Substitution energy and distance to the site's neighbours for a set of point defects in crystals that contain oxygen

We report calculated substitution energy and distance to the site's neighbours for 14 point defects in crystals that contain oxygen. Calculations used PET-OMat-S+D3(BJ) in UPET.

| crystal | crystal structure | defect | substitution energy (eV) | mean distance to neighbours (Å) |
|---|---|---|---|---|
| Na2CO3 | C2/m | Al-doped, cell of 48 atoms | 0.6 | 1.682 |
| ScTaPb2O6 | Amm2 | Al-doped, cell of 30 atoms | -0.5 | 1.810 |
| HfTiO4 | F-43m | Ga-doped, cell of 24 atoms | 6.8 | 1.836 |
| PbO2 | Pa-3 | Al-doped, cell of 48 atoms | -3.2 | 1.973 |
| KLaTi2O6 | P4/mmm | Hf-doped, cell of 40 atoms | -1.1 | 2.045 |
| MgZnO2 | P4/mmm | Cu-doped, −1.5% biaxial strain in the (001) plane, cell of 32 atoms | 2.0 | 2.114 |
| MgZnH4O4 | C2/m | Cu-doped, cell of 40 atoms | 5.4 | 2.132 |
| TiSiO4 | F-43m | Bi-doped, cell of 24 atoms | 6.6 | 2.155 |
| MgZnGeO4 | Imma | Au-doped, cell of 28 atoms | 4.8 | 2.268 |
| MgH2O2 | – | Cd-doped, sheet, cell of 35 atoms | 3.8 | 2.311 |
| In2O3 | R-3c | Ce-doped, cell of 30 atoms | -4.2 | 2.323 |
| La2O3 | P-3m1 | Sr-doped, cell of 30 atoms | 3.2 | 2.618 |
| K2CaC2O6 | R-3m | Ba-doped, cell of 44 atoms | -1.2 | 2.821 |
| SrBe3O4 | P-62c | Ba-doped, cell of 48 atoms | 0.4 | 2.910 |

- Among the listed crystals, substitution energy is highest for Ga-doped HfTiO4 (6.8 eV) and lowest for Ce-doped In2O3 (-4.2 eV).
- No correlation between distance to the site's neighbours and substitution energy can be identified from these values.
- Distance to the site's neighbours is almost the same for Al-doped ScTaPb2O6 and Ga-doped HfTiO4 (1.810 Å, 1.836 Å), whereas their substitution energy values are -0.5 eV and 6.8 eV.